Calculated mean nearest-neighbour distance and formation energy of crystals of two elements

I calculated the mean nearest-neighbour distance and formation energy of 18 crystals of two elements with PBE+D4, using CP2K, and put the results in the table below. The mean atomic mass column comes straight from the chemical formula, not from the calculations.

```
crystal           mean atomic mass (u)  mean nearest-neighbour distance (Å)  formation energy (eV/atom)
InBi (Pmmn)                      161.9                                 3.11                       0.006
CuAu2 (P6_3/mmc)                 152.5                                 2.62                       0.024
AgSb2 (P2_1/c)                   117.1                                 2.75                       0.158
CdAg2 (P6_3/mmc)                 109.4                                 2.85                       0.064
CdSe (wurtzite)                   95.7                                 2.66                      -0.552
InAs (Immm)                       94.9                                 2.84                      -0.071
AgSe3 (P4/mmm)                    86.2                                 2.62                       0.111
HgF2 (rutile)                     79.5                                 2.16                      -1.380
BiS3 (R3m)                        76.3                                 2.58                       0.050
AgP2 (P2_1/c)                     56.6                                 2.29                      -0.042
SrO (P6_3/mmc)                    51.8                                 2.48                      -2.729
LaH2 (rutile)                     47.0                                 2.28                      -0.489
Al4Cu (I4/mmm)                    34.3                                 2.68                      -0.070
Na5Mg (P-62m)                     23.2                                 3.56                       0.041
BP (wurtzite)                     20.9                                 1.94                      -0.506
MgF2 (rutile)                     20.8                                 2.01                      -3.517
MgO (P6_3/mmc)                    20.2                                 2.03                      -2.588
SiC (R-3m)                        20.0                                 1.75                       0.022
```

In general, the mean nearest-neighbour distance and the mean atomic mass go up together here. Where the mean nearest-neighbour distance is larger, the mean atomic mass tends to be higher too. I'd point to Na5Mg and CuAu2 as one exception. The mean nearest-neighbour distance is 3.56 Å for Na5Mg and 2.62 Å for CuAu2, while the mean atomic mass is 23.2 u for Na5Mg and 152.5 u for CuAu2, so the mean atomic mass of Na5Mg is lower despite its larger mean nearest-neighbour distance. I get the largest mean nearest-neighbour distance for Na5Mg, 3.56 Å, and the smallest mean nearest-neighbour distance for SiC, 1.75 Å. CuAu2 and CdSe are a good example that a similar mean nearest-neighbour distance doesn't mean a similar mean atomic mass. The mean nearest-neighbour distance values are 2.62 Å and 2.66 Å, the mean atomic mass values 152.5 u and 95.7 u.